Below are 16 crystals of space group P3m1 that contain antimony with their lattice parameter a and density. All values are calculated, with LDA in GPAW.

```
crystal      a (Å)  density (g/cm³)
B2SbN        3.144            5.723
AlInSbN      3.831            5.586
Ga3SbP2      3.987            4.840
Al2SbP       4.059            3.584
Al2BSb3      4.083            4.835
Ga2SbAs      4.118            5.593
Al2SbAs      4.135            4.118
Al2InSbAs2   4.164            4.732
Ga3Sb2As     4.183            5.647
Al5BSb6      4.190            4.569
AlInSbP      4.199            4.647
Al3Ga3Sb5As  4.226            4.997
AlGa2Sb3     4.291            5.283
Ga3In2AuSb6  4.350            6.431
In2SbAs      4.386            5.878
AlIn2Sb3     4.473            5.455
```

In these data the lattice parameter a shows no clear dependence on the density. Down the group, each replacement raises the density: Al2SbAs 4.118 g/cm³, Ga2SbAs 5.593 g/cm³, In2SbAs 5.878 g/cm³.